### Formation energy, volume per atom and Fermi velocity across crystals of space group P-6m2

This entry covers 7 crystals of space group P-6m2. Their formation energy, volume per atom and Fermi velocity come from SCAN calculations run in GPAW.

```
crystal  formation energy (eV/atom)  volume per atom (Å³)  mean Fermi velocity (×10⁵ m/s)
HfMoN2                       -1.020                  10.8                            2.23
ZrMoN2                       -1.030                  11.0                            2.28
TiMoN2                       -1.145                   9.8                            2.23
RuMoGe                       -0.205                  14.3                            5.56
VRuGe                        -0.335                  13.8                            4.41
NbRuGe                       -0.505                  15.2                            6.17
TaRuGe                       -0.446                  15.0                            6.37
```

The largest volume per atom belongs to NbRuGe, and the smallest to TiMoN2. Crystals with a higher Fermi velocity mostly have a larger volume per atom as well. TaRuGe does not fit this tendency. Its Fermi velocity is higher than that of NbRuGe (6.37 ×10⁵ m/s against 6.17 ×10⁵ m/s), yet its volume per atom is smaller (15.0 Å³ against 15.2 Å³). On average, the volume per atom comes to 14.6 Å³ for the 4 crystals that contain germanium and to 10.5 Å³ for the remaining ones. The series TiMoN2 9.8 Å³, ZrMoN2 11.0 Å³, HfMoN2 10.8 Å³ shows no steady trend in the volume per atom down the group.